## Crystals that contain tantalum, calculated effective electron mass and mean nearest-neighbour distance

The table lists effective electron mass and mean nearest-neighbour distance for 17 crystals that contain tantalum. All values were calculated with PBE in the unnamed plane-wave code.

| crystal | structure | electron mass (mₑ) | mean nearest-neighbour distance (Å) |
|---|---|---|---|
| TaNb3O10 | Pm | 1.17 | 1.86 |
| Ta2NbSbO10 | Amm2 | 1.40 | 1.88 |
| Ta2NbBiO10 | Amm2 | 1.09 | 1.90 |
| TaCuO3 | Cmcm | 1.14 | 1.90 |
| ScTaO4 | Cmc2_1 | 2.28 | 1.97 |
| LuTaO4 | P1 | 1.99 | 1.97 |
| TaAg2AsO6 | R-3 | 0.49 | 1.99 |
| TaInO4 | Cmmm | 0.59 | 2.02 |
| KNaTaAsO6 | F-43m | 0.36 | 2.05 |
| ScTaPb2O6 | Amm2 | 0.36 | 2.05 |
| TaNbAg2O6 | P4/m | 0.41 | 2.12 |
| KTaO3 | R3m | 0.47 | 2.13 |
| KTaO3 | cubic perovskite | 0.41 | 2.18 |
| ScTaPb2O6 | Fm-3m | 0.28 | 2.19 |
| KTaBi2O6 | P4mm | 0.42 | 2.20 |
| NaLiTaNbS6 | R3 | 0.61 | 2.39 |
| LaYTa2S8 | Cm | 0.44 | 2.46 |

Where the effective electron mass is larger, the mean nearest-neighbour distance is mostly smaller. Compare NaLiTaNbS6 with KNaTaAsO6. The effective electron mass is 0.61 mₑ for NaLiTaNbS6 and 0.36 mₑ for KNaTaAsO6. The mean nearest-neighbour distance is 2.39 Å for NaLiTaNbS6 and 2.05 Å for KNaTaAsO6, so NaLiTaNbS6 has the larger mean nearest-neighbour distance despite its larger effective electron mass. The effective electron mass ranges from 0.28 mₑ for ScTaPb2O6 (Fm-3m) to 2.28 mₑ for ScTaO4. Mean effective electron mass: 0.41 mₑ for the 4 crystals that contain potassium, 0.94 mₑ for the rest.